For 7 crystals of space group C2/m, the following table gives the volume per atom, density, degree of spin polarisation near the Fermi level and net spin moment per atom as calculated with PBEsol in GPAW.

```
crystal,volume per atom (Å³),density (g/cm³),degree of spin polarisation (%),net moment per atom (μB)
Ga6FeMo,14.62,8.096,40.4,0.270
Mn3Fe4Ni,10.95,8.467,13.5,1.594
Mn2Au5,16.39,15.846,13.4,1.189
V3Se4,17.15,6.484,11.2,0.277
ZrVCo4Si4,12.70,6.411,6.5,0.047
CrAl8Mo,14.76,4.093,4.2,0.066
MnCoNi2,10.76,8.919,1.9,1.295
```

Of all the crystals in the table, Mn3Fe4Ni has the largest net spin moment per atom at 1.594 μB, while ZrVCo4Si4 has the smallest net spin moment per atom at 0.047 μB. If you sort the crystals by density, the net spin moment per atom generally climbs along with it, if not at every single step. Not every crystal fits, though. Mn2Au5 has a higher density than Mn3Fe4Ni (15.846 g/cm³ against 8.467 g/cm³), yet a smaller net spin moment per atom (1.189 μB against 1.594 μB). On average, the net spin moment per atom is 1.359 μB for the 3 crystals that contain manganese and 0.165 μB for the rest.